A table of bulk modulus, elastic constant C11, volume per atom and maximum zone-centre phonon frequency without LO shift for crystals of space group P-3m1

For 14 crystals of space group P-3m1, the bulk modulus, elastic constant C11, volume per atom and maximum zone-centre phonon frequency without LO shift were calculated with MACE-MPA-0 using MACE, and the results are given below.

```
crystal    bulk modulus (GPa)  C11 (GPa)  volume per atom (Å³)  max. phonon at Γ, no LO shift (cm⁻¹)
HfAl2CdO6               162.7        206                 11.42                                   860
LuInCu2O4               117.3        166                 14.63                                   672
Cr2PdRuP4               172.2        210                 13.17                                   306
CrW2MoN4                408.9        628                  9.68                                   622
Bi2SbTe2S                50.4         75                 30.11                                   133
CdCu2GeO4                99.2        117                 13.52                                   628
ZrPb2O6                  85.7        185                 12.57                                   473
VMnAs2                   55.4         77                 15.85                                   237
CoMoP2                  229.1        313                 12.91                                   360
MnZnTe2                  48.3         66                 24.55                                   143
Zr2TiS6                  91.6        250                 17.82                                   314
Sr2CaSe3                 44.8         82                 29.68                                   225
Ti4CN3                  272.4        522                  9.92                                   630
Sc5InN6                 184.5        395                 11.76                                   616
```

The bulk modulus of CrW2MoN4, 408.9 GPa, is the highest value in the table, and that of Sr2CaSe3, 44.8 GPa, is the lowest. As a tendency, the elastic constant C11 increases with the bulk modulus, so crystals with a higher bulk modulus mostly show a higher elastic constant C11.

Compared with Zr2TiS6, HfAl2CdO6 has a higher bulk modulus (162.7 GPa against 91.6 GPa) but a lower elastic constant C11 (206 GPa against 250 GPa), which runs against the trend. Taking the 3 crystals that contain nitrogen separately, their mean bulk modulus is 288.6 GPa, compared with 105.2 GPa for the remaining crystals.